## Crystals of space group Fm-3m: elastic constant C44, net spin moment per atom, elastic constant C11 and elastic constant C12

For 8 crystals of space group Fm-3m, the elastic constant C44, net spin moment per atom, elastic constant C11 and elastic constant C12 were calculated with PBE, using VASP, and the results are collected in the table.

\begin{tabular}{lrrrr}
\hline
crystal & C44 (GPa) & net moment per atom (μB) & C11 (GPa) & C12 (GPa) \\
\hline
Fe3Sn & 89.86 & 1.647 & 154.72 & 136 \\
K2NaCrF6 & 21.29 & 0.300 & 86.91 & 22 \\
K2ReI6 & 4.80 & 0.333 & 12.87 & 7 \\
Cs2MoCl6 & 5.03 & 0.222 & 11.85 & 7 \\
Mg7Ti & 39.69 & 0.196 & 55.20 & 36 \\
GaFe3 & 127.87 & 1.533 & 154.16 & 156 \\
Cs2NaCrF6 & 23.40 & 0.300 & 50.75 & 29 \\
ZrVF6 & 13.31 & 0.375 & 209.76 & 13 \\
\hline
\end{tabular}

The largest net spin moment per atom in this set belongs to Fe3Sn (1.647 μB) and the smallest to Mg7Ti (0.196 μB). In most pairs of crystals, the one with the higher elastic constant C11 also has the larger net spin moment per atom. Mg7Ti and K2ReI6 go against this tendency: Mg7Ti has the higher elastic constant C11 (55.20 GPa against 12.87 GPa), yet its net spin moment per atom is smaller, 0.196 μB against 0.333 μB.